Table of mean nearest-neighbour distance and density of states near the Fermi level for crystals of four elements

This step of the workflow collects the mean nearest-neighbour distance and density of states near the Fermi level of 12 crystals of four elements, each calculated with LDA using SIESTA.

| crystal | mean nearest-neighbour distance (Å) | DOS within 0.2 eV of the Fermi level (states/eV per atom) |
|---|---|---|
| WMoSi2Ge2 (P4mm) | 2.61 | 0.2 |
| ZrSnSe2S2 (Pm) | 2.57 | 0.2 |
| GaAgTeSe (R3m) | 2.55 | 0.7 |
| Zr2TaWSi4 (Pm) | 2.53 | 0.6 |
| GaIn2SbP2 (P3m1) | 2.50 | 0.1 |
| NiPdTe2Se2 (P2/m) | 2.49 | 0.5 |
| Ir3Mo3SiGe2 (P-6) | 2.43 | 0.9 |
| TaRe2Mo2P5 (Amm2) | 2.43 | 0.5 |
| Hf4TaC2N3 (R-3m) | 2.23 | 0.3 |
| Ba2TaIrO6 (P4/mmm) | 2.14 | 0.3 |
| Si3Ge2SnC2 (R3m) | 2.13 | 0.2 |
| HfSi3Ge2C2 (P3m1) | 2.10 | 0.3 |

The two ends of the mean nearest-neighbour distance column are WMoSi2Ge2, whose value of 2.61 Å is the largest, and HfSi3Ge2C2, whose value of 2.10 Å is the smallest. Knowing the mean nearest-neighbour distance of a crystal in this set says little about its density of states near the Fermi level. Compare GaIn2SbP2 and NiPdTe2Se2: the mean nearest-neighbour distance is nearly equal (2.50 Å and 2.49 Å), yet the density of states near the Fermi level differs clearly (0.1 states/eV per atom and 0.5 states/eV per atom).